# Films with (11-20) faces that contain tellurium: surface energy, electron affinity and minimum direct gap from calculation

The table below lists the surface energy, electron affinity and minimum direct gap of 14 films with (11-20) faces that contain tellurium, all calculated with PBE in Quantum ESPRESSO.

\begin{tabular}{lrrrrr}
\hline
crystal & crystal structure & film & surface energy (J/m²) & electron affinity (eV) & minimum direct gap (eV) \\
\hline
MgCdTe2(11-20) & R3m & 7.0 Å & 0.3 & 3.634 & 1.9 \\
Zn3Cd2Te3Se2(11-20) & R3m & 4.4 Å & 0.2 & 3.469 & 2.1 \\
CdPbTe2(11-20) & R-3m & 4.5 Å & 0.1 & 3.869 & 1.5 \\
Zn5Te2Se2S(11-20) & R3m & 8.3 Å & 0.2 & 3.765 & 1.7 \\
CdHgTeSe(11-20) & R3m & 4.6 Å & 0.1 & 3.839 & 1.6 \\
MgCd2Te3(11-20) & P3m1 & 4.6 Å & 0.2 & 3.351 & 2.2 \\
Pb3TeSeS(11-20) & P3m1 & 4.4 Å & 0.2 & 3.283 & 1.6 \\
MgZn4Te5(11-20) & R3m & 6.6 Å & 0.3 & 3.528 & 1.9 \\
Cd3TeS2(11-20) & P-3m1 & 8.0 Å & 0.3 & 4.721 & 0.3 \\
Zn3Cd2TeS4(11-20) & R3m & 4.1 Å & 0.1 & 3.473 & 2.5 \\
BeTe(11-20) & wurtzite & 16.0 Å & 0.4 & 3.040 & 2.2 \\
AlCuTe2(11-20) & R-3m & 4.0 Å & 0.0 & 3.332 & 2.0 \\
Zn2TeSe(11-20) & P3m1 & 8.4 Å & 0.2 & 3.714 & 1.8 \\
SnPbTeS(11-20) & R3m & 6.6 Å & 0.3 & 3.992 & 0.7 \\
\hline
\end{tabular}

Sorting the table by minimum direct gap reveals a broad trend: crystals with a larger minimum direct gap mostly have a smaller electron affinity. One pair that goes against it is MgCdTe2(11-20) and Pb3TeSeS(11-20). Although MgCdTe2(11-20) has the larger minimum direct gap, 1.9 eV compared with 1.6 eV, its electron affinity of 3.634 eV is larger than the 3.283 eV of Pb3TeSeS(11-20). Across the table, minimum direct gaps run from 0.3 eV for Cd3TeS2(11-20) to 2.5 eV for Zn3Cd2TeS4(11-20).